We calculated the net spin moment per atom and degree of spin polarisation near the Fermi level of 14 crystals of space group P-6m2 with LDA, using SIESTA, and collected the results in the table below. The crystal structures had been relaxed with PBEsol before these calculations.

| crystal | net moment per atom (μB) | degree of spin polarisation (%) |
|---|---|---|
| Co2Pd2SiGe | 0.08 | 16 |
| Co2Pt2SiGe | 0.12 | 11 |
| In3Ni4Au | 0.20 | 55 |
| Co3Pt2Re3 | 0.27 | 24 |
| Ti2Co2SiGe | 0.34 | 46 |
| In3Co4Au | 0.83 | 66 |
| Mn2Co2SiGe | 0.84 | 18 |
| Mn3Fe3Si2 | 0.92 | 1 |
| Mn3Cd2Fe3 | 0.93 | 51 |
| Mn2CoIrGe2 | 0.95 | 4 |
| Mn6GePb | 1.09 | 50 |
| Mn3Fe3GeSn | 1.29 | 20 |
| Mn3Fe3Sn2 | 1.38 | 28 |
| FeCo2Ni | 1.46 | 36 |

No clear relation between the degree of spin polarisation near the Fermi level and the net spin moment per atom was found in this table. The extremes of the degree of spin polarisation near the Fermi level were 66 % for In3Co4Au and 1 % for Mn3Fe3Si2. Grouping the crystals showed a mean degree of spin polarisation near the Fermi level of 18 % for the 5 that contain silicon, against 37 % for all others.